**Crystals of space group Cm: Poisson's ratio and bulk modulus**

Using MACE-MPA-0+D3(BJ) in MACE 0.3.16, we calculated the Poisson's ratio and bulk modulus of 13 crystals of space group Cm, and the results are listed below. For mean atomic mass, the formula is all that is needed, so this column is not a calculated property.

```
crystal        Poisson's ratio  mean atomic mass (u)  bulk modulus (GPa)
Ti3VO8                    0.35                  26.9                 163
ZrTi5N4O6                 0.31                  30.2                 163
AlGa3O6                   0.30                  33.2                 168
In2SiGeO7                 0.32                  40.2                 127
GdGa3O6                   0.35                  46.2                 128
AlGaIn2Se6                0.33                  80.0                  51
Sn3Se5S                   0.24                  87.0                  28
Zn3In3AsP2Te3             0.34                  88.4                  60
Hf4Se7S                   0.19                 108.2                  34
W3Se5S                    0.23                 108.7                  67
Y2Bi2Te3Se3               0.28                 121.5                  36
W4Te3Se5                  0.27                 126.1                  65
Bi2Sb2Te4SeS              0.30                 128.3                  37
```

The highest bulk modulus in the table belongs to AlGa3O6 (168 GPa). The lowest bulk modulus belongs to Sn3Se5S (28 GPa). On the whole, mean atomic mass and bulk modulus pull in opposite directions here: where the mean atomic mass is higher, the bulk modulus is usually lower.

Counterexample: W4Te3Se5, mean atomic mass 126.1 u, bulk modulus 65 GPa, against Sn3Se5S, mean atomic mass 87.0 u, bulk modulus 28 GPa. The mean atomic mass is higher for W4Te3Se5, the bulk modulus higher. Likewise, the mean atomic mass of W3Se5S (108.7 u) is higher than that of AlGaIn2Se6 (80.0 u), yet the bulk modulus of W3Se5S is higher, at 67 GPa against 51 GPa.